## Table of volumes per atom for crystals of three elements

The volumes per atom of 17 crystals of three elements are given below. These values come from calculations with PET-OMat-S in UPET. The calculations do not produce the mean atomic mass. That value is fixed by the composition of each crystal.

| crystal | structure | volume per atom (Å³) | mean atomic mass (u) |
|---|---|---|---|
| Sr3AsBr3 | Pm-3m | 35.6 | 82.50 |
| In3BAs4 | Pm | 25.1 | 81.87 |
| CrFeTe2 | Imm2 | 21.0 | 90.76 |
| Cu3BiS4 | P-43m | 20.6 | 65.98 |
| Pd2SiGe | P2_1/c | 15.9 | 78.39 |
| CuAuPd | P2/c | 15.2 | 122.31 |
| BaZrO3 | cubic perovskite | 15.2 | 55.31 |
| CaSiO3 | R-3c | 14.2 | 23.23 |
| Hf3SnO8 | C222 | 14.2 | 65.18 |
| Mg3Cd2O5 | I-4m2 | 14.0 | 37.77 |
| VNiPd | Imm2 | 13.0 | 72.02 |
| Zn5CuO6 | P3m1 | 12.3 | 40.54 |
| Co2SeC | Pmn2_1 | 12.1 | 52.21 |
| KVH3 | cubic perovskite | 12.1 | 18.61 |
| CuRhO2 | I4_1/amd | 10.8 | 49.61 |
| WMo7N8 | P-6m2 | 10.1 | 60.47 |
| HfTi5N6 | C2/m | 10.0 | 41.82 |

There is a general trend between the mean atomic mass and the volume per atom. It is not strict, but a higher mean atomic mass mostly means a larger volume per atom. An example against the trend is WMo7N8 compared with CaSiO3. With 60.47 u against 23.23 u, WMo7N8 has the higher mean atomic mass. Its volume per atom, however, is smaller: 10.1 Å³ against 14.2 Å³. Likewise, VNiPd does not follow the tendency when set beside BaZrO3. Its mean atomic mass of 72.02 u is higher than the 55.31 u of BaZrO3. Its volume per atom of 13.0 Å³ is nevertheless smaller than the 15.2 Å³ of BaZrO3. Look at the column for the volume per atom. Its largest entry, 35.6 Å³, is that of Sr3AsBr3. Its smallest entry, 10.0 Å³, is that of HfTi5N6.